Using w2dynamics 1.1.5 on the bands of Quantum ESPRESSO 7.5 with PBEsol+DMFT, we computed the maximum instantaneous d-shell moment and maximum lasting d-shell moment for a set of 10 crystals of space group I4/mmm that contain copper, listed in the table that follows. All calculations start from structures relaxed earlier with r2SCAN. The calculations assume a paramagnet at 600 K.

```json
[
  {"crystal": "Al4CuMo", "max. instantaneous moment of a d shell (μB)": 1.69, "max. lasting moment of a d shell (μB)": 0.0},
  {"crystal": "CuPd2", "max. instantaneous moment of a d shell (μB)": 0.64, "max. lasting moment of a d shell (μB)": 0.1},
  {"crystal": "Al2Ni5Cu", "max. instantaneous moment of a d shell (μB)": 1.00, "max. lasting moment of a d shell (μB)": 0.1},
  {"crystal": "La2CuO4", "max. instantaneous moment of a d shell (μB)": 0.73, "max. lasting moment of a d shell (μB)": 0.2},
  {"crystal": "Nb3Cu4", "max. instantaneous moment of a d shell (μB)": 1.80, "max. lasting moment of a d shell (μB)": 0.2},
  {"crystal": "Nb2Cu3", "max. instantaneous moment of a d shell (μB)": 1.78, "max. lasting moment of a d shell (μB)": 0.2},
  {"crystal": "V7Cu", "max. instantaneous moment of a d shell (μB)": 1.94, "max. lasting moment of a d shell (μB)": 0.3},
  {"crystal": "Ti2Cu3", "max. instantaneous moment of a d shell (μB)": 1.70, "max. lasting moment of a d shell (μB)": 0.4},
  {"crystal": "Ti3Cu4", "max. instantaneous moment of a d shell (μB)": 1.70, "max. lasting moment of a d shell (μB)": 0.4},
  {"crystal": "VCu8", "max. instantaneous moment of a d shell (μB)": 3.12, "max. lasting moment of a d shell (μB)": 2.8}
]
```

The largest maximum instantaneous d-shell moment belongs to VCu8 and the smallest maximum instantaneous d-shell moment to CuPd2, with 3.12 μB and 0.64 μB respectively. Crystals with a larger maximum lasting d-shell moment mostly have a larger maximum instantaneous d-shell moment as well, though the trend is not strict. Not every crystal fits, though. Ti2Cu3 has a maximum lasting d-shell moment of 0.4 μB against 0.2 μB for Nb3Cu4, but its maximum instantaneous d-shell moment, at 1.70 μB, is smaller than the 1.80 μB of Nb3Cu4.